### Band gaps of crystals that contain calcium

Below are the band gaps of 9 crystals that contain calcium. We calculated them with HSE06, using the unnamed plane-wave code. Before these calculations, each crystal structure had been relaxed with PBE. The mean atomic mass is not a calculated result. It follows directly from the formula.

\begin{tabular}{lrrr}
\hline
crystal & structure & band gap (eV) & mean atomic mass (u) \\
\hline
CaLiAs & P-62m & 2.0 & 40.65 \\
CaO & rock salt & 5.3 & 28.04 \\
CaRuO3 & cubic perovskite & 0.0 & 37.83 \\
Ca2TiSnO6 & P4/mmm & 3.4 & 34.27 \\
BaCaNb2O6 & P4/mmm & 0.0 & 45.92 \\
Ca4NbBiS8 & C2/m & 0.3 & 51.33 \\
CaMnF4 & I4/mcm & 5.1 & 28.50 \\
CaSn2PbO6 & P4/mmm & 2.9 & 58.07 \\
SrCaTa2O6 & P4/mmm & 0.0 & 58.56 \\
\hline
\end{tabular}

On the whole, a crystal with a larger band gap has a lower mean atomic mass. This is a tendency, not a law. CaSn2PbO6 is an exception. Its band gap is larger than that of CaRuO3 (2.9 eV against 0.0 eV). Yet its mean atomic mass is higher: 58.07 u against 37.83 u.